We calculated the net spin moment per atom, degree of spin polarisation near the Fermi level and density of states near the Fermi level of 13 crystals that contain rhodium with PBE in GPAW. The results are collected in the table.

```
crystal	net moment per atom (μB)	degree of spin polarisation (%)	DOS within 0.2 eV of the Fermi level (states/eV per atom)
Ni2Cu3Rh3 (R-3m)	0.3	26.45	1.41
CoRh (NiAs type)	1.3	27.03	1.37
CuRh (WC type)	0.2	19.74	1.35
Co2PtRh (Cmmm)	1.2	47.15	1.33
Co2RhRu (P4/mmm)	0.6	21.29	1.31
CoRhRu (Imm2)	0.3	18.58	1.24
Co3Rh (Pmm2)	1.4	35.18	1.04
Co2NiRh (Pmm2)	1.2	42.57	1.01
Fe3RhN (Pm-3m)	1.8	40.29	0.89
ScFeRh (Imma)	0.7	4.01	0.83
Co4AgRh (P-6)	1.3	66.50	0.81
MnNiRhSn (F-43m)	1.1	32.83	0.76
MnRhBiAs (P3m1)	1.0	6.30	0.60
```

In this set, CuRh has the smallest net spin moment per atom, 0.2 μB, and Fe3RhN the largest, 1.8 μB. As a tendency, the degree of spin polarisation near the Fermi level is higher for the crystals with a larger net spin moment per atom. MnRhBiAs and Ni2Cu3Rh3 run against this tendency. The net spin moment per atom is 1.0 μB for MnRhBiAs and 0.3 μB for Ni2Cu3Rh3, but the degree of spin polarisation near the Fermi level of MnRhBiAs, 6.30 %, is lower than that of Ni2Cu3Rh3, 26.45 %.